I ran r2SCAN+SOC calculations in the unnamed plane-wave code for 9 crystals that contain titanium, and the table below gives the density of states near the Fermi level and density that came out of them. Unlike the other columns, the mean atomic mass was not calculated but simply taken from the formula.

```
crystal             DOS within 0.2 eV of the Fermi level (states/eV per atom)  density (g/cm³)  mean atomic mass (u)
Ti2TaC3 (Immm)                                                          0.253            8.262                    52
TiTaC2 (Pmmn)                                                           0.284            9.864                    63
TiMo2Si6 (C222)                                                         0.333            5.577                    45
Ti2CN (Pnnm)                                                            0.393            5.129                    30
TiW2N3 (I4/mmm)                                                         0.454           12.380                    76
BaNaTi2O6 (P4/mmm)                                                      0.498            4.803                    35
Hf2TiN (Cmmm)                                                           0.583           10.631                   105
Ti2AlPt (P3m1)                                                          0.715            8.237                    79
Ti2NiMo (P4/mmm)                                                        0.888            7.133                    63
```

The mean atomic mass and the density broadly go together here, so that a higher mean atomic mass usually comes with a higher density. Ti2AlPt and TiTaC2 go against the trend. With a mean atomic mass of 79 u, Ti2AlPt lies above TiTaC2 at 63 u, while its density is lower, at 8.237 g/cm³ against 9.864 g/cm³. Ti2AlPt is the less dense of the two even though its atoms are heavier, because they take up more room, 16.02 Å³ per atom against 10.64 Å³ for TiTaC2. Since density is the mean atomic mass divided by the volume per atom, this accounts for it entirely. Of all the crystals in the table, TiW2N3 has the highest density, at 12.380 g/cm³, while BaNaTi2O6 has the lowest, at 4.803 g/cm³.